The table lists the electron affinity, band gap and ionisation energy of 6 films with (100) faces that contain sulfur, calculated with HSEsol in VASP. These calculations start from structures relaxed with another method, PBE.

| crystal | crystal structure | film | electron affinity (eV) | band gap (eV) | ionisation energy (eV) |
|---|---|---|---|---|---|
| AuPS4(100) | I-4 | 6.6 Å | 5.06 | 1.865 | 6.923 |
| ZnCd2S3(100) | I-4m2 | 8.1 Å | 3.96 | 2.720 | 6.675 |
| CuBiSCl2(100) | Cmcm | 8.0 Å | 4.39 | 1.971 | 6.361 |
| PdPtS2(100) | P2/m | 9.2 Å | 5.13 | 1.115 | 6.241 |
| In2TeS(100) | Pmn2_1 | 4.3 Å | 4.29 | 1.733 | 6.025 |
| SnPb4SeS4(100) | I4mm | 6.4 Å | 3.98 | 0.835 | 4.813 |

Most crystals with a higher ionisation energy also show a larger band gap, although the pattern is not strict. Against this tendency, AuPS4(100) combines a higher ionisation energy than ZnCd2S3(100) (6.923 eV against 6.675 eV) with a band gap that is smaller (1.865 eV against 2.720 eV). The highest ionisation energy in the table belongs to AuPS4(100) (6.923 eV), the lowest to SnPb4SeS4(100) (4.813 eV).